### Lattice parameter a and net spin moment per atom, calculated for crystals of the CsCl type

We calculated lattice parameter a and net spin moment per atom for 15 crystals of the CsCl type with PBE, running VASP 6.6.1. The values follow.

```
crystal   a (Å)  net moment per atom (μB)
RuMo     3.1120                       0.3
GdCu     3.5124                       3.6
FeRu     2.9544                       1.5
TmHg     3.7467                       0.7
VFe      2.8789                       0.4
CoPt     3.0123                       1.2
TmAu     3.6056                       0.7
CrSi     2.8847                       0.6
HfMn     3.1653                       0.4
ZrCo     3.1943                       0.5
TiCo     2.9810                       0.4
CoPd     3.0000                       1.1
VRu      3.0027                       0.3
ZrCu     3.2725                       0.0
MnRu     2.9911                       1.5
```

The largest lattice parameter a is that of TmHg, at 3.7467 Å, and the smallest is that of VFe, at 2.8789 Å. No clear link between lattice parameter a and net spin moment per atom appears here.